# Crystals that contain nitrogen: calculated minimum direct gap and effective hole mass

The table contains 8 crystals that contain nitrogen. For each crystal it shows the minimum direct gap and effective hole mass, calculated with RPBE in SIESTA.

| crystal | structure | minimum direct gap (eV) | hole mass (mₑ) |
|---|---|---|---|
| BN | zinc blende | 8.795 | 0.526 |
| ScAlGaN3 | Imm2 | 2.016 | 0.485 |
| B2PN | P3m1 | 0.970 | 0.340 |
| B2PN | P-4m2 | 0.611 | 0.295 |
| YAlGaN3 | Imm2 | 1.244 | 0.408 |
| AlGa5N6 | Cm | 1.989 | 0.436 |
| AlGaInN3 | Imm2 | 1.005 | 0.555 |
| AlIn3N4 | Cm | 0.340 | 0.167 |

Of all crystals in the table, AlGaInN3 has the largest effective hole mass and AlIn3N4 the smallest. As a rule of thumb for this table, the larger the minimum direct gap, the larger the effective hole mass. Not every pair of crystals follows it. Compare ScAlGaN3 and AlGaInN3. ScAlGaN3 has the larger minimum direct gap, 2.016 eV against 1.005 eV. Its effective hole mass, however, is smaller: 0.485 mₑ against 0.555 mₑ. Split the table in two groups. The 4 crystals that contain gallium have a mean effective hole mass of 0.471 mₑ, and all others have a mean of 0.332 mₑ.